This file holds Fermi velocity and lattice parameter a for 7 crystals of the NiAs type. The values come from SOGGA calculations run in VASP 6.6.1. Mean atomic mass comes from the chemical formula, not from the calculations.

```
crystal  mean atomic mass (u)  mean Fermi velocity (×10⁵ m/s)  a (Å)
PdTe                      117                            5.97   4.14
PtSn                      157                           10.49   4.11
PdSn                      113                            8.84   4.06
CoSn                       89                            3.20   3.82
MnSe                       67                            3.91   3.73
NiSe                       69                            4.33   3.64
ZrSe                       85                            3.92   3.46
```

Crystals with a larger lattice parameter a mostly have a higher mean atomic mass as well. There are exceptions. MnSe is an exception. Its lattice parameter a is larger than that of ZrSe (3.73 Å against 3.46 Å). Yet its mean atomic mass is lower: 67 u against 85 u.